### Volume per atom and density for a set of crystals of space group Pmc2_1

Calculations with PBE+D3(BJ) in GPAW were carried out for 10 crystals of space group Pmc2_1, and the resulting volume per atom and density are tabulated below. It should be kept in mind that the mean atomic mass depends only on the formula and is not a computed result.

```
crystal   volume per atom (Å³)  density (g/cm³)  mean atomic mass (u)
Sb2SeSI2                  29.8              5.7                101.39
Sn2SeS3                   23.3              4.9                 68.76
WMoTeSe3                  20.9              8.5                107.38
W2TeS3                    19.2              8.5                 98.58
W2SeS3                    18.0              8.3                 90.47
Mo2SeS3                   17.9              5.7                 61.18
TeO2                      15.4              5.7                 53.20
LiHS                      14.9              1.5                 13.34
SeO2                      14.7              4.2                 36.99
LiHO                       7.7              1.7                  7.98
```

On the whole, a higher density is accompanied by a higher mean atomic mass, though some exceptions occur. The trend does not hold for W2SeS3 and Sb2SeSI2: although W2SeS3 has the higher density of the two (8.3 g/cm³ against 5.7 g/cm³), its mean atomic mass of 90.47 u is lower than the 101.39 u of Sb2SeSI2. It may be asked why Sb2SeSI2 is less dense than W2SeS3 despite its heavier atoms. The answer lies in the volume per atom, which is 29.8 Å³ for Sb2SeSI2 and 18.0 Å³ for W2SeS3. Density being mass per volume, the larger volume decides the comparison.